For 7 crystals of space group Pm, the table lists lattice parameter b, volume per atom and band gap. These are calculated values, obtained with rSCAN in GPAW.

\begin{tabular}{lrrr}
\hline
crystal & b (Å) & volume per atom (Å³) & band gap (eV) \\
\hline
AlGa2BN4 & 3.0135 & 9.8 & 2.9 \\
Ni3PdSi4 & 3.3824 & 12.7 & 0.0 \\
Al2Ga2AsP3 & 3.9081 & 21.1 & 1.6 \\
AlGa2InP4 & 3.9313 & 21.7 & 1.6 \\
Al2Ga2Sb2AsP & 4.1464 & 25.2 & 0.2 \\
Ga4TeSeS2 & 3.8441 & 26.2 & 1.5 \\
GaIn3SbP3 & 4.1937 & 26.4 & 0.0 \\
\hline
\end{tabular}

Of all the crystals here, GaIn3SbP3 has the largest volume per atom (26.4 Å³) and AlGa2BN4 the smallest (9.8 Å³). Broadly, the larger the lattice parameter b, the larger the volume per atom, though the rule is not strict. The trend breaks down for AlGa2InP4 and Ga4TeSeS2. Although AlGa2InP4 has the larger lattice parameter b of the two (3.9313 Å and 3.8441 Å), its volume per atom is smaller than that of Ga4TeSeS2 (21.7 Å³ and 26.2 Å³).